### Calculated minimum direct gap, ionisation energy and energy above the bulk for sheets that contain bromine

The unnamed code was used to calculate minimum direct gap, ionisation energy and energy above the bulk at the rVV10 level for 8 sheets that contain bromine, and the table reports the values obtained.

```
crystal	form	minimum direct gap (eV)	ionisation energy (eV)	energy above the bulk (J/m²)
BiBrO	single layer	2.672	7.432	0.4
PbBr2	2 layers	2.562	7.014	0.2
InBiI2Br4	2 layers	2.087	6.718	0.2
GePbI2Br2	3 layers	1.940	6.388	0.3
GeSnI2Br2	3 layers	1.742	6.042	0.3
Ge2BrN	single layer	1.271	5.672	0.3
NbBr2O	single layer	1.002	5.843	0.3
MoTe4Br	2 layers	0.858	5.123	0.4
```

On the whole, ionisation energy follows minimum direct gap. Entries with a larger minimum direct gap mostly show a higher ionisation energy. Ge2BrN and NbBr2O deviate from this tendency. Ge2BrN has the larger minimum direct gap of the two (1.271 eV against 1.002 eV), yet its ionisation energy is lower than that of NbBr2O (5.672 eV against 5.843 eV). The largest minimum direct gap in the table belongs to BiBrO (2.672 eV), the smallest to MoTe4Br (0.858 eV).